Point defects in crystals that contain mercury and their maximum gap near the Fermi level, change in volume per atom and substitution energy

Listed here are 11 point defects in crystals that contain mercury together with their maximum gap near the Fermi level, change in volume per atom and substitution energy. The calculations used HSE06 as implemented in the unnamed plane-wave code.

```
crystal	crystal structure	defect	max. gap near the Fermi level (eV)	change in volume (%)	substitution energy (eV)
Mg2Zn2HgSe5	I-4m2	As-doped, cell of 50 atoms	1.54	0.30	3.388
MgHgS2	Cm	Cu-doped, cell of 32 atoms	1.00	-1.32	3.232
HgZnTe2	I-42d	Bi-doped, cell of 32 atoms	0.53	0.37	1.848
ZnHg3Se2S2	Pmm2	P-doped, cell of 32 atoms	0.39	-0.17	1.736
HgS	zinc blende	P-doped, cell of 32 atoms	0.31	-0.29	1.733
MgCd2Hg2Te5	I-4m2	Sb-doped, cell of 30 atoms	0.80	-0.25	1.402
Cu2HgSiTe4	I-42m	As-doped, cell of 32 atoms	0.80	-1.61	1.027
CdHg2Se2S	Cmc2_1	Te-doped, cell of 36 atoms	0.50	1.81	0.329
Ag2HgGeTe3S	Cm	Se-doped, cell of 32 atoms	0.64	0.49	-0.016
CuAgHgGeTe4	I-4	Ga-doped, cell of 32 atoms	0.31	-0.12	-0.522
CuAgHgSiSe4	I-4	Zn-doped, cell of 32 atoms	1.05	-1.39	-0.820
```

As-doped Mg2Zn2HgSe5 and Zn-doped CuAgHgSiSe4 mark the two ends of the range in substitution energy, with 3.388 eV and -0.820 eV. The substitution energy and the maximum gap near the Fermi level of these crystals vary independently, as far as the table shows. For the 3 entries that contain silver, the mean substitution energy comes to -0.453 eV, while the rest come to 1.837 eV.

All defects are neutral. Their energies refer to atoms exchanged with the pure elements.